Crystals that contain tellurium: band gap, density, volume per atom and formation energy

Below are the band gap, density, volume per atom and formation energy of 17 crystals that contain tellurium. All values come from calculations with HSE06 in VASP.

```
crystal	band gap (eV)	density (g/cm³)	volume per atom (Å³)	formation energy (eV/atom)
SrCa2Te3 (C2/m)	2.4	4.460	34.162	-1.868
ScRhTe (half-Heusler)	1.1	7.477	20.392	-1.375
Mg5TeSeS3 (Cm)	2.7	3.564	19.768	-1.357
AlGaTeS2 (Cc)	3.0	3.692	25.949	-0.838
MgCdTe2 (Pmc2_1)	2.4	4.715	34.506	-0.808
AlGa3Te2S4 (Cm)	3.0	3.945	26.078	-0.757
Li2SnTe3 (Cc)	1.8	4.375	32.607	-0.683
Cd4Te3Se (Cm)	1.3	5.614	33.699	-0.614
Ga2Cu2TeS3 (C2)	1.8	4.873	20.884	-0.609
Be4Te3Se (P-4m2)	2.6	4.938	20.926	-0.579
AlCd2AgTe4 (I-42m)	1.8	5.462	33.068	-0.543
SnPb5Te6 (C2/m)	0.9	7.779	34.160	-0.437
Ga3CuAsPTe2 (I2_12_12_1)	1.1	5.388	24.416	-0.431
Ga2Te3 (Cc)	1.4	5.444	31.857	-0.420
HgTe (P6_422)	0.0	8.630	31.573	-0.169
Ge4Te3Se (Pm)	0.6	5.865	26.625	-0.077
GeTe2 (P4_12_12)	1.1	5.156	35.197	0.005
```

The largest volume per atom in the table belongs to GeTe2 (35.197 Å³), the smallest to Mg5TeSeS3 (19.768 Å³). Between the volume per atom and the formation energy, no clear relation can be seen in these results.